## Films with (11-20) faces that contain germanium: mean nearest-neighbour distance and surface energy

We calculated the mean nearest-neighbour distance and surface energy of 16 films with (11-20) faces that contain germanium with PET-OMat-S, using UPET, and the results are listed below.

```
crystal            crystal structure    film  mean nearest-neighbour distance (Å)  surface energy (J/m²)
SrGe2(11-20)               CdI2 type   8.2 Å                               2.7905                  0.635
Mg4SiGe(11-20)                  R-3m   6.7 Å                               2.7213                  0.790
AuGe2SbTe5(11-20)               P3m1   4.3 Å                               2.7207                  0.096
Ge4SnTe4S(11-20)                 R3m   4.2 Å                               2.7188                  0.166
LuAuGe(11-20)                 P6_3mc   8.9 Å                               2.6798                  1.165
NbGe2(11-20)                  P6_222   8.2 Å                               2.6474                  1.444
Ti2Pt2SiGe(11-20)                R3m   8.3 Å                               2.5018                  1.902
Ni2Ru2SiGe(11-20)               P3m1   6.2 Å                               2.4275                  1.565
CoNiSi3Ge(11-20)                 R3m   3.9 Å                               2.3096                  1.280
BeGeAsP(11-20)                   R3m   7.5 Å                               2.2281                  0.748
Si3Ge4C(11-20)                  P3m1   3.7 Å                               2.1755                  0.560
Si3Ge2C(11-20)                  P3m1   7.2 Å                               2.1514                  0.582
SiGeC(11-20)                    P3m1   5.0 Å                               1.9662                  1.141
CdGeN2(11-20)                   P3m1   9.8 Å                               1.9285                  0.460
MgGeN2(11-20)                   P3m1   6.4 Å                               1.8614                  1.101
GeC(11-20)                      R-3m  16.3 Å                               1.7649                  1.504
```

- Among these crystals, SrGe2(11-20) has the largest mean nearest-neighbour distance (2.7905 Å) and GeC(11-20) the smallest (1.7649 Å).
- We do not see any clear link between mean nearest-neighbour distance and surface energy for these crystals.
- Ge4SnTe4S(11-20) and LuAuGe(11-20) almost match in mean nearest-neighbour distance, at 2.7188 Å and 2.6798 Å, but differ clearly in surface energy, at 0.166 J/m² and 1.165 J/m².